# Outward shift of the neighbours, maximum shift of a host atom and defect formation energy of titanium vacancies

The outward shift of the neighbours, maximum shift of a host atom and defect formation energy of 8 titanium vacancies were calculated with PET-MAD-S 1.6, using UPET 0.3.1, and are given in the table.

| crystal | crystal structure | defect | mean outward shift of neighbours (Å) | max. shift of a host atom (Å) | defect formation energy (eV) |
|---|---|---|---|---|---|
| Hf2Ti2NbN5 | Cm | Ti vacancy (site 2 of 2), cell of 29 atoms | 0.11 | 0.155 | 2.284 |
| ZrTiN2 | Cmmm | Ti vacancy (site 2 of 2), cell of 31 atoms | 0.10 | 0.138 | 3.129 |
| ZrTi2N3 | P-3m1 | Ti vacancy, cell of 23 atoms | 0.09 | 0.108 | 3.535 |
| Hf2TiN3 | P-3m1 | Ti vacancy, cell of 47 atoms | 0.08 | 0.107 | 3.028 |
| Ti2CN | R-3m | Ti vacancy (next to 3 C and 3 N), cell of 31 atoms | 0.06 | 0.103 | 6.134 |
| Ti5NbRu6 | I4/mmm | Ti vacancy (site 2 of 3), cell of 23 atoms | 0.02 | 0.141 | 3.449 |
| ZrTiSi2 | Pmc2_1 | Ti vacancy, cell of 31 atoms | −0.02 | 0.060 | 3.220 |
| ZrTi3Si8 | Cm | Ti vacancy (site 1 of 2), cell of 23 atoms | −0.04 | 0.104 | 3.632 |

On the whole, outward shift of the neighbours follows maximum shift of a host atom: the larger the maximum shift of a host atom, the larger the outward shift of the neighbours, with exceptions. One exception: the maximum shift of a host atom of the Ti vacancy in Ti5NbRu6 is larger than that of the Ti vacancy in ZrTi2N3, 0.141 Å against 0.108 Å, yet its outward shift of the neighbours, 0.02 Å, is smaller than 0.09 Å. The Ti vacancy in Ti2CN and the Ti vacancy in ZrTi3Si8 have nearly equal maximum shift of a host atom (0.103 Å, 0.104 Å) but clearly different outward shift of the neighbours (0.06 Å, −0.04 Å). Crystals that contain nitrogen (5 of them) average 0.09 Å in outward shift of the neighbours. The others average −0.01 Å. The defect energies are for neutral defects, with atoms exchanged with the pure elements.